Density, mean nearest-neighbour distance and minimum direct gap across crystals of space group Cmcm

Ran 12 crystals of space group Cmcm in the unnamed plane-wave code with r2SCAN+rVV10. The table lists the resulting density, mean nearest-neighbour distance and minimum direct gap. Mean atomic mass here is a formula value, not an output of the runs.

\begin{tabular}{lrrrr}
\hline
crystal & density (g/cm³) & mean atomic mass (u) & mean nearest-neighbour distance (Å) & minimum direct gap (eV) \\
\hline
SrPtS2O & 6.220 & 73 & 2.3790 & 0.8 \\
BaNiO2 & 6.134 & 57 & 2.0778 & 0.8 \\
CaNiO2 & 4.455 & 33 & 1.9916 & 0.9 \\
SnS & 5.247 & 75 & 2.5742 & 0.9 \\
NaY2CuS4 & 3.829 & 49 & 2.5468 & 1.2 \\
PbTe & 8.230 & 167 & 3.0080 & 1.2 \\
CsY2CuS4 & 4.358 & 63 & 2.6081 & 1.2 \\
KY2CuS4 & 3.787 & 51 & 2.5706 & 1.2 \\
RbY2CuS4 & 4.098 & 57 & 2.5858 & 1.3 \\
PbS & 7.700 & 120 & 2.6822 & 1.5 \\
PbBiClO2 & 8.341 & 97 & 2.4707 & 2.5 \\
BaBiClO2 & 6.387 & 83 & 2.4967 & 3.7 \\
\hline
\end{tabular}

The density of PbBiClO2 is the highest here, 8.341 g/cm³. That of KY2CuS4 is the lowest, 3.787 g/cm³. Most crystals here follow one pattern. The higher the density, the higher the mean atomic mass. A few break it. CaNiO2 is an exception with respect to KY2CuS4. Its density is higher (4.455 g/cm³ against 3.787 g/cm³), but its mean atomic mass is lower (33 u against 51 u). Density of KY2CuS4 is lower than that of CaNiO2. This is despite its heavier atoms. The reason is the volume per atom: 22.4 Å³ for KY2CuS4, 12.2 Å³ for CaNiO2. Density is mean atomic mass divided by that volume. Split the table. The 3 crystals that contain lead have a mean density of 8.090 g/cm³. The remaining ones have 4.946 g/cm³. Group trend for density: NaY2CuS4 3.829 g/cm³, KY2CuS4 3.787 g/cm³, RbY2CuS4 4.098 g/cm³, CsY2CuS4 4.358 g/cm³. Not monotonic.